# Crystals of space group I4/mmm that contain gold compared by Drude plasma energy, basal-plane product of resistivity and mean free path and lattice parameter a

For 17 crystals of space group I4/mmm that contain gold, the table gives the Drude plasma energy, basal-plane product of resistivity and mean free path and lattice parameter a as calculated with r2SCAN in the unnamed code. The formula fixes the mean atomic mass, so no calculation enters it.

```json
[
  {"crystal": "AgAu3", "Drude plasma energy (eV)": 8.32, "basal-plane product of resistivity and mean free path (×10⁻¹⁶ Ω m²)": 9.90, "a (Å)": 4.11, "mean atomic mass (u)": 174.69},
  {"crystal": "Cu2AgAu", "Drude plasma energy (eV)": 8.52, "basal-plane product of resistivity and mean free path (×10⁻¹⁶ Ω m²)": 8.31, "a (Å)": 4.05, "mean atomic mass (u)": 107.98},
  {"crystal": "NbAu2", "Drude plasma energy (eV)": 4.06, "basal-plane product of resistivity and mean free path (×10⁻¹⁶ Ω m²)": 13.16, "a (Å)": 3.45, "mean atomic mass (u)": 162.28},
  {"crystal": "TaAu2", "Drude plasma energy (eV)": 4.35, "basal-plane product of resistivity and mean free path (×10⁻¹⁶ Ω m²)": 13.54, "a (Å)": 3.41, "mean atomic mass (u)": 191.63},
  {"crystal": "LaAu2Ge2", "Drude plasma energy (eV)": 4.93, "basal-plane product of resistivity and mean free path (×10⁻¹⁶ Ω m²)": 19.23, "a (Å)": 4.46, "mean atomic mass (u)": 135.62},
  {"crystal": "AuPt2", "Drude plasma energy (eV)": 6.32, "basal-plane product of resistivity and mean free path (×10⁻¹⁶ Ω m²)": 6.25, "a (Å)": 2.81, "mean atomic mass (u)": 195.71},
  {"crystal": "HfAu2", "Drude plasma energy (eV)": 3.18, "basal-plane product of resistivity and mean free path (×10⁻¹⁶ Ω m²)": 17.75, "a (Å)": 3.55, "mean atomic mass (u)": 190.81},
  {"crystal": "Au3Pd", "Drude plasma energy (eV)": 7.16, "basal-plane product of resistivity and mean free path (×10⁻¹⁶ Ω m²)": 10.37, "a (Å)": 4.12, "mean atomic mass (u)": 174.33},
  {"crystal": "AuPt3", "Drude plasma energy (eV)": 5.96, "basal-plane product of resistivity and mean free path (×10⁻¹⁶ Ω m²)": 6.74, "a (Å)": 4.00, "mean atomic mass (u)": 195.55},
  {"crystal": "Au3Pt", "Drude plasma energy (eV)": 6.90, "basal-plane product of resistivity and mean free path (×10⁻¹⁶ Ω m²)": 11.78, "a (Å)": 4.16, "mean atomic mass (u)": 196.50},
  {"crystal": "InCuAu2", "Drude plasma energy (eV)": 8.97, "basal-plane product of resistivity and mean free path (×10⁻¹⁶ Ω m²)": 8.85, "a (Å)": 4.23, "mean atomic mass (u)": 143.08},
  {"crystal": "InAu3", "Drude plasma energy (eV)": 8.26, "basal-plane product of resistivity and mean free path (×10⁻¹⁶ Ω m²)": 9.09, "a (Å)": 4.16, "mean atomic mass (u)": 176.43},
  {"crystal": "YAu2", "Drude plasma energy (eV)": 4.91, "basal-plane product of resistivity and mean free path (×10⁻¹⁶ Ω m²)": 17.23, "a (Å)": 3.73, "mean atomic mass (u)": 160.95},
  {"crystal": "Hf2Au", "Drude plasma energy (eV)": 3.80, "basal-plane product of resistivity and mean free path (×10⁻¹⁶ Ω m²)": 19.39, "a (Å)": 3.23, "mean atomic mass (u)": 184.65},
  {"crystal": "LuAu2", "Drude plasma energy (eV)": 5.22, "basal-plane product of resistivity and mean free path (×10⁻¹⁶ Ω m²)": 16.62, "a (Å)": 3.66, "mean atomic mass (u)": 189.64},
  {"crystal": "Ag3Au", "Drude plasma energy (eV)": 8.41, "basal-plane product of resistivity and mean free path (×10⁻¹⁶ Ω m²)": 9.85, "a (Å)": 4.10, "mean atomic mass (u)": 130.15},
  {"crystal": "ScAu2", "Drude plasma energy (eV)": 4.59, "basal-plane product of resistivity and mean free path (×10⁻¹⁶ Ω m²)": 16.12, "a (Å)": 3.54, "mean atomic mass (u)": 146.30}
]
```

Of all entries, InCuAu2 shows the highest Drude plasma energy (8.97 eV), while HfAu2 shows the lowest Drude plasma energy (3.18 eV). Where the Drude plasma energy is higher, the basal-plane product of resistivity and mean free path tends to be smaller. Compare AgAu3 and AuPt3. The Drude plasma energy of AgAu3 is higher, 8.32 eV against 5.96 eV, but its basal-plane product of resistivity and mean free path is larger: 9.90 ×10⁻¹⁶ Ω m² against 6.74 ×10⁻¹⁶ Ω m². We find a further counterexample in Ag3Au and AuPt2. The Drude plasma energy of Ag3Au is higher (8.41 eV compared with 6.32 eV), but the basal-plane product of resistivity and mean free path of Ag3Au is larger than that of AuPt2, at 9.85 ×10⁻¹⁶ Ω m² against 6.25 ×10⁻¹⁶ Ω m². If we take the 3 crystals that contain silver, their Drude plasma energy averages 8.42 eV. The rest average 5.62 eV.